## Computed band gap and surface energy of films with (010) faces that contain arsenic

The following table holds the band gap and surface energy of 12 films with (010) faces that contain arsenic. Each value was obtained from a PBE calculation in VASP 6.6.1.

| crystal | crystal structure | film | band gap (eV) | surface energy (J/m²) |
|---|---|---|---|---|
| AlTlAsP(010) | Pm | 14.6 Å | 0.707 | 0.40 |
| Ga3Sb2As(010) | Imm2 | 19.3 Å | 0.164 | 0.45 |
| ZnAs(010) | Pbca | 11.0 Å | 0.748 | 0.45 |
| Al2InSb2As(010) | Cm | 8.7 Å | 0.931 | 0.47 |
| GaInAs2(010) | Cm | 10.5 Å | 0.711 | 0.47 |
| CoAgAs4(010) | P2_1/c | 9.0 Å | 0.000 | 0.48 |
| Ga2In3As2P3(010) | Cm | 6.2 Å | 0.560 | 0.57 |
| Ba3Zn2As4(010) | C2/m | 6.8 Å | 0.000 | 0.61 |
| CoPdAs(010) | Pnma | 5.5 Å | 0.000 | 1.32 |
| NbVAs4(010) | Cm | 6.7 Å | 0.000 | 1.44 |
| Nb2AsP(010) | Pc | 9.6 Å | 0.000 | 1.85 |
| AlNi2As(010) | Pmn2_1 | 10.8 Å | 0.000 | 1.94 |

As a rule, a higher surface energy goes with a smaller band gap, though the rule need not hold for every pair. One exception is Al2InSb2As(010). Its surface energy of 0.47 J/m² exceeds the 0.40 J/m² of AlTlAsP(010), but its band gap (0.931 eV) is larger than that of AlTlAsP(010) (0.707 eV). Among these crystals, AlNi2As(010) reaches the highest surface energy. The crystal with the lowest surface energy is AlTlAsP(010).